Below are 14 films with (11-20) faces. Their minimum direct gap and ionisation energy come from HSE06@PBE calculations carried out in GPAW. Each crystal structure had been relaxed with PBE beforehand.

```
crystal,crystal structure,film,minimum direct gap (eV),ionisation energy (eV)
SnPbTeSe(11-20),R3m,6.7 Å,1.147,4.718
Al2CS(11-20),R3m,10.4 Å,1.822,5.312
CdHgS2(11-20),–,"8 Å, S at the surface",1.923,6.435
GaInAsP(11-20),P3m1,8.3 Å,1.964,5.629
AlGaIn2P4(11-20),P3m1,10.1 Å,2.222,5.804
Cd2SeS(11-20),–,"8 Å, Se at the surface",2.576,6.602
ZnSiN2(11-20),R3m,6.2 Å,2.754,6.633
MgSiN2(11-20),P3m1,4.7 Å,2.794,6.048
CdS(11-20),wurtzite,6.3 Å,2.870,6.759
MgZn2SeS2(11-20),P3m1,7.9 Å,3.475,6.849
HgAs2O6(11-20),P-31m,7.4 Å,3.681,8.348
AlGaO3(11-20),R3c,9.9 Å,3.787,8.409
BN(11-20),wurtzite,8.9 Å,5.759,7.528
LiHF2(11-20),R-3m,9.1 Å,9.602,10.621
```

The minimum direct gap and the ionisation energy tend to rise together: a larger minimum direct gap usually means a higher ionisation energy. For AlGaIn2P4(11-20) and CdHgS2(11-20), the minimum direct gap is 2.222 eV and 1.923 eV, and the ionisation energy is 5.804 eV and 6.435 eV. Here the crystal with the larger minimum direct gap has the lower ionisation energy, against the tendency. Among these crystals, SnPbTeSe(11-20) has the smallest minimum direct gap, 1.147 eV, while that of LiHF2(11-20) is largest, 9.602 eV.